## Volume per atom, density of states near the Fermi level and density for a set of crystals with the cubic perovskite structure

Table 1 lists the volume per atom, density of states near the Fermi level and density of 12 crystals with the cubic perovskite structure, calculated at the SCAN level with VASP 6.6.1.

```
crystal  volume per atom (Å³)  DOS within 0.2 eV of the Fermi level (states/eV per atom)  density (g/cm³)
TaHgO3                   12.8                                                       0.30             11.2
TaCdO3                   12.6                                                       0.38              9.0
PbSbO3                   14.3                                                       0.15              8.7
NbPbO3                   13.5                                                       0.39              8.6
TiBiO3                   12.2                                                       0.46              8.3
TaZnO3                   12.3                                                       0.35              7.9
BaRuO3                   12.9                                                       0.26              7.4
BaNbO3                   14.1                                                       0.26              6.6
TiPbS3                   21.3                                                       0.23              5.5
KNbSe3                   26.3                                                       0.45              4.7
CsCuCl3                  23.8                                                       0.33              4.2
KNbS3                    22.8                                                       0.38              3.3
```

Within this set, the density of states near the Fermi level shows no evident dependence on the volume per atom.